**Computed minimum direct gap and density of crystals that contain strontium**

Calculations with r2SCAN+D3(BJ), run in the unnamed code, gave the minimum direct gap and density of 7 crystals that contain strontium, which are listed in the table.

```
crystal             minimum direct gap (eV)  density (g/cm³)
Sr3LiTaO6 (R-3c)                       4.36            5.922
Sr3LiNbO6 (R-3c)                       3.86            4.981
SrCaO4 (I422)                          3.71            4.263
SrZrAl2O6 (P4/mmm)                     2.76            5.510
Sr2ZnMoO6 (I4/m)                       2.74            5.849
Sr2MgMoO6 (I4/m)                       2.60            5.344
SrTiO3 (P6_3/mmc)                      2.25            4.991
```

Sr3LiTaO6 gave the largest minimum direct gap of all the crystals listed (4.36 eV), and SrTiO3 gave the smallest minimum direct gap (2.25 eV). The minimum direct gap did not follow the density in any clear way across these crystals.